Results for point defects in crystals that contain oxygen: gap between filled and empty levels, maximum atomic spin moment and substitution energy

This table lists the gap between filled and empty levels, maximum atomic spin moment and substitution energy of 18 point defects in crystals that contain oxygen, calculated with r2SCAN+rVV10 in the unnamed plane-wave code.

| crystal | crystal structure | defect | gap between filled and empty levels (eV) | max. spin moment of an atom (μB) | substitution energy (eV) |
|---|---|---|---|---|---|
| BiFeO3 | R3c | Na-doped, cell of 40 atoms | 0.00 | 3.875 | 1.76 |
| PbO2 | Pbcn | Ga-doped, cell of 24 atoms | 0.00 | 0.480 | -0.58 |
| V2O5 | Pmmn | As-doped, cell of 28 atoms | 0.00 | 0.964 | 2.29 |
| Cd2SnO4 | Pbam | Al-doped, cell of 28 atoms | 0.00 | 0.183 | -0.97 |
| LaAsO4 | I4_1/a | Ge-doped, cell of 24 atoms | 0.00 | 0.172 | 1.39 |
| ScTaO4 | P2/c | Hf-doped, cell of 24 atoms | 0.00 | 0.112 | 1.88 |
| La2MgMnO6 | R-3 | Cu-doped, cell of 40 atoms | 0.00 | 2.588 | 5.00 |
| LiLa2FeO6 | R-3 | Hf-doped, cell of 40 atoms | 0.07 | 2.379 | 0.77 |
| ZrSiO4 | I4_1/amd | V-doped, cell of 48 atoms | 0.35 | 0.757 | 2.34 |
| SrTiO3 | cubic perovskite | C-doped, cell of 40 atoms | 0.50 | 1.024 | 8.86 |
| Ta2O5 | Cmmm | Fe-doped, cell of 28 atoms | 0.59 | 2.169 | 8.43 |
| PbTiO3 | P4mm | As-doped, cell of 40 atoms | 0.67 | 0.169 | 7.47 |
| In2Si2O7 | C2/m | Ag-doped, cell of 33 atoms | 0.70 | 0.813 | 5.93 |
| MoO3 | P2_1/m | Cd-doped, cell of 32 atoms | 0.77 | 1.588 | 10.32 |
| HfO2 | P4_2/nmc | Fe-doped, cell of 48 atoms | 1.08 | 3.240 | 8.17 |
| GeNi2O4 | spinel | H-doped, cell of 28 atoms | 1.08 | 1.681 | 3.96 |
| GeO2 | P4_12_12 | Fe-doped, cell of 24 atoms | 1.19 | 3.073 | 2.40 |
| ZrO2 | P2_1/c | Mn-doped, cell of 24 atoms | 2.31 | 2.643 | 6.23 |

On the whole, a larger gap between filled and empty levels goes along with a higher substitution energy in this table. Fe-doped GeO2 and C-doped SrTiO3 go against the trend. With 1.19 eV against 0.50 eV, Fe-doped GeO2 has the larger gap between filled and empty levels, yet its substitution energy of 2.40 eV is lower than the 8.86 eV of C-doped SrTiO3. A further case is H-doped GeNi2O4 compared with Fe-doped Ta2O5. With 1.08 eV against 0.59 eV, the gap between filled and empty levels of H-doped GeNi2O4 is larger, yet its substitution energy is lower: 3.96 eV for H-doped GeNi2O4 and 8.43 eV for Fe-doped Ta2O5. All defects here are neutral. Their energies refer to atoms exchanged with the pure elements.